# Screening results: volume per atom, net spin moment per atom and formation energy for crystals that contain germanium

For this screening we calculated the volume per atom, net spin moment per atom and formation energy of 12 crystals that contain germanium using PBE+U as implemented in VASP 6.6.1, and the results are collected in the table. Mean atomic masses are included for reference. They come from the formulas, not from the calculations.

```
crystal              mean atomic mass (u)  volume per atom (Å³)  net moment per atom (μB)  formation energy (eV/atom)
Eu5Ge2Bi2 (Cmce)                   147.00                 33.55                     4.018                      −0.707
Gd3Al2Ge2 (Cmcm)                    95.85                 23.15                     3.198                      −0.553
Gd4Ru7Ge6 (Im-3m)                  104.25                 17.60                     1.628                      −0.539
RbNiGeO4 (Pna2_1)                   40.11                 16.95                     0.429                      −1.667
Gd2Co3OsGe4 (P-4m2)                 97.20                 16.83                     1.333                      −0.527
SrV2Ge2O8 (P-3c1)                   35.60                 16.42                     0.308                      −2.444
GdCr2Cu4Ge6 (Cmm2)                  73.17                 15.20                     0.519                      −0.092
EuMn6SiGe5 (Cmcm)                   67.14                 14.61                     0.361                      −0.221
MnTlGeO4 (Pnma)                     56.56                 14.49                     0.680                      −1.707
Na2MnGeO5 (P4/nmm)                  28.17                 12.81                     0.000                      −1.956
Mg3NiGe2O8 (P-3m1)                  28.92                 11.24                     0.000                      −2.400
FeNi7Ge4O16 (P-1)                   36.19                 11.08                     0.071                      −1.667
```

Sorting the table by mean atomic mass shows that the net spin moment per atom mostly increases along with it, in the sense that a higher mean atomic mass tends to go with a larger net spin moment per atom. Not every crystal fits, though. Gd4Ru7Ge6 has a mean atomic mass of 104.25 u against 95.85 u for Gd3Al2Ge2, but its net spin moment per atom, at 1.628 μB, is smaller than the 3.198 μB of Gd3Al2Ge2. Splitting the table helps here: crystals that contain oxygen (6 of them) average 0.248 μB in net spin moment per atom, the remaining ones 1.843 μB. Take Gd3Al2Ge2 and Gd2Co3OsGe4. Their mean atomic mass is almost the same, 95.85 u and 97.20 u, but the net spin moment per atom comes out clearly different, 3.198 μB and 1.333 μB.